Calculations with PBE, carried out in CP2K 2026.2, provided the shear modulus, effective hole mass, lattice parameter c and Poisson's ratio of the 6 crystals of space group Cmmm that contain oxygen given in the table.

| crystal | shear modulus (GPa) | hole mass (mₑ) | c (Å) | Poisson's ratio |
|---|---|---|---|---|
| NbBiO4 | 53.80 | 0.37 | 3.27 | 0.3374 |
| YTaO4 | 70.19 | 2.30 | 3.23 | 0.3240 |
| BaCa2Ti3O9 | 80.89 | 1.16 | 3.94 | 0.2938 |
| ZrHfO4 | 99.40 | 1.92 | 3.25 | 0.2931 |
| LuTaO4 | 88.01 | 3.29 | 3.20 | 0.2925 |
| ZrGeO4 | 100.80 | 1.79 | 3.11 | 0.2786 |

Where the Poisson's ratio is higher, the shear modulus is mostly lower. This trend is not followed by ZrHfO4 and LuTaO4. For ZrHfO4, the Poisson's ratio is 0.2931 and the shear modulus is 99.40 GPa, while for LuTaO4 they are 0.2925 and 88.01 GPa. Thus the Poisson's ratio of ZrHfO4 is higher, but its shear modulus is higher. With 0.3374, NbBiO4 has the highest Poisson's ratio of all crystals in the table, whereas the Poisson's ratio of ZrGeO4 is lowest, at 0.2786.